Each of the 7 point defects in crystals that contain magnesium in the table was calculated with PBEsol using VASP, and the columns give their distance to the site's neighbours, maximum atomic spin moment, maximum gap near the Fermi level and change in volume per atom.

| crystal | crystal structure | defect | mean distance to neighbours (Å) | max. spin moment of an atom (μB) | max. gap near the Fermi level (eV) | change in volume (%) |
|---|---|---|---|---|---|---|
| MgF2 | P4_2/mnm | Au-doped, cell of 24 atoms | 2.2348 | 0.6 | 2.271 | 5.248 |
| Mg6ZnO7 | C2/m | Sb-doped, cell of 42 atoms | 2.3251 | 0.2 | 1.941 | 4.411 |
| MgS | wurtzite | 4.17% As | 2.5950 | 0.3 | 2.154 | 0.800 |
| MgFe2SnO6 | R3 | Na-doped, cell of 40 atoms | 2.2647 | 3.7 | 0.352 | 0.383 |
| MgZnSn2O6 | R3 | In-doped, cell of 40 atoms | 2.1810 | 0.1 | 1.854 | 0.080 |
| MgZn5O6 | P3m1 | Cu-doped, cell of 36 atoms | 1.9791 | 0.6 | 0.218 | -0.169 |
| Mg3MnO4 | Pm-3m | Cr-doped, cell of 32 atoms | 2.0945 | 4.2 | 0.978 | -0.349 |

If the crystals are compared in pairs, the one with the larger change in volume per atom mostly has the larger distance to the site's neighbours too. Au-doped MgF2 and MgS with 4.17% As go against this trend. Au-doped MgF2 has the larger change in volume per atom of the two (5.248 % against 0.800 %), yet its distance to the site's neighbours, 2.2348 Å, is smaller than that of MgS with 4.17% As, 2.5950 Å. The distance to the site's neighbours ranges from 1.9791 Å for Cu-doped MgZn5O6 to 2.5950 Å for MgS with 4.17% As.